# Computed mean nearest-neighbour distance, band gap and surface energy for films that contain tellurium

The table collects PBE results from VASP 6.6.1 for the mean nearest-neighbour distance, band gap and surface energy of 15 films that contain tellurium.

| crystal | crystal structure | film | mean nearest-neighbour distance (Å) | band gap (eV) | surface energy (J/m²) |
|---|---|---|---|---|---|
| Ge2BiSbTe5(010) | Cm | 6.2 Å | 2.801 | 0.86 | 0.076 |
| AlCuTe2(110) | I-42d | 6.5 Å | 2.586 | 0.29 | 0.280 |
| Sn2TeS3(110) | Imm2 | 10.9 Å | 2.618 | 0.16 | 0.209 |
| MgTe(10-10) | wurtzite | 16.0 Å | 2.775 | 2.38 | 0.289 |
| ZrTe(11-20) | NiAs type | 3.7 Å | 2.942 | 0.00 | 0.717 |
| Sb4Te5Se(010) | C2/m | 6.3 Å | 2.841 | 0.00 | 0.400 |
| MgSnTeC(11-20) | R3m | 5.8 Å | 2.159 | 0.33 | 0.116 |
| ZnCdTe2(11-20) | P3m1 | 4.5 Å | 2.649 | 2.38 | 0.138 |
| Zn3Cd2TeS4(11-20) | R3m | 6.1 Å | 2.391 | 1.76 | 0.212 |
| Zn2TeSe(11-20) | P3m1 | 8.4 Å | 2.484 | 1.84 | 0.180 |
| HfSiTe(100) | P4/nmm | 9.1 Å | 2.712 | 0.00 | 1.420 |
| NiPtTe2(10-10) | P-3m1 | 10.8 Å | 2.680 | 0.00 | 0.386 |
| NiCuTe2(10-10) | P-3m1 | 10.8 Å | 2.615 | 0.00 | 0.385 |
| Tl6TeO6(0001) | R-3 | 11.2 Å | 2.165 | 1.74 | 0.103 |
| CsLiTeO4(100) | I-4 | 6.0 Å | 1.977 | 3.05 | 0.192 |

The surface energy ranges from 0.076 J/m² for Ge2BiSbTe5(010) to 1.420 J/m² for HfSiTe(100). In most cases, the crystal with the larger band gap has the lower surface energy. Compared with MgSnTeC(11-20), MgTe(10-10) has a larger band gap (2.38 eV against 0.33 eV) but a higher surface energy (0.289 J/m² against 0.116 J/m²), contrary to the trend.